**Table of minimum direct gaps for crystals with the zinc-blende structure**

Below are 12 crystals with the zinc-blende structure. We calculated their minimum direct gaps with LDA (VWN), using FLEUR MaX-R8.1. The structures used here come from an earlier relaxation with r2SCAN, which is another method. The mean atomic mass is not a calculated result. It follows from the formula.

```json
[
  {"crystal": "AlN", "minimum direct gap (eV)": 4.18, "mean atomic mass (u)": 20},
  {"crystal": "BeTe", "minimum direct gap (eV)": 3.59, "mean atomic mass (u)": 68},
  {"crystal": "GeC", "minimum direct gap (eV)": 3.44, "mean atomic mass (u)": 42},
  {"crystal": "BP", "minimum direct gap (eV)": 3.38, "mean atomic mass (u)": 21},
  {"crystal": "AlP", "minimum direct gap (eV)": 3.01, "mean atomic mass (u)": 29},
  {"crystal": "AlAs", "minimum direct gap (eV)": 1.78, "mean atomic mass (u)": 51},
  {"crystal": "SiGe", "minimum direct gap (eV)": 1.38, "mean atomic mass (u)": 50},
  {"crystal": "ZnSe", "minimum direct gap (eV)": 1.03, "mean atomic mass (u)": 72},
  {"crystal": "ZnTe", "minimum direct gap (eV)": 0.99, "mean atomic mass (u)": 96},
  {"crystal": "ZnO", "minimum direct gap (eV)": 0.64, "mean atomic mass (u)": 41},
  {"crystal": "SiSn", "minimum direct gap (eV)": 0.40, "mean atomic mass (u)": 73},
  {"crystal": "InP", "minimum direct gap (eV)": 0.36, "mean atomic mass (u)": 73}
]
```

InP has the smallest minimum direct gap of all entries. AlN has the largest minimum direct gap. Compare the minimum direct gap and mean atomic mass columns. Mostly, where the minimum direct gap is larger, the mean atomic mass is lower. The trend is not strict. For BeTe the minimum direct gap is 3.59 eV, for ZnO it is 0.64 eV. So BeTe has the larger minimum direct gap. But the mean atomic mass of BeTe (68 u) is higher than that of ZnO (41 u). Of the crystals listed, 3 contain zinc. Their minimum direct gap averages 0.89 eV, against 2.39 eV for the others. Going down a group gives this series: AlN 4.18 eV, AlP 3.01 eV, AlAs 1.78 eV. The minimum direct gap drops with every step.